For 9 crystals of space group C2, this entry gives minimum direct gaps as obtained from PBE+D3(BJ) calculations in CP2K 2026.2. The geometries used here come from an earlier relaxation with PBEsol. Unlike the other columns, the mean atomic mass requires no calculation beyond the formula.

```
crystal,minimum direct gap (eV),mean atomic mass (u)
MgZn5O6,1.1,37.3
K2Ag2SiGeO6,1.5,40.9
Zn5Te2S3,1.5,67.8
Rb2Ag2SiGeO6,1.6,48.6
Cs2Ag2SiGeO6,1.7,56.5
SnSiO4,3.2,35.1
Al2B3N5,3.9,15.6
Si6GeSnO16,4.0,25.7
SiGeO4,4.4,27.5
```

In most cases, a crystal whose minimum direct gap is larger has a lower mean atomic mass. Cs2Ag2SiGeO6 runs against this tendency: its minimum direct gap of 1.7 eV is larger than that of MgZn5O6 (1.1 eV), yet its mean atomic mass, 56.5 u, is higher than the 37.3 u of MgZn5O6. A mean minimum direct gap of 1.6 eV holds for the 3 crystals that contain silver. For the remaining crystals it is 3.0 eV. SiGeO4 shows the largest minimum direct gap in the table (4.4 eV), while MgZn5O6 shows the smallest (1.1 eV).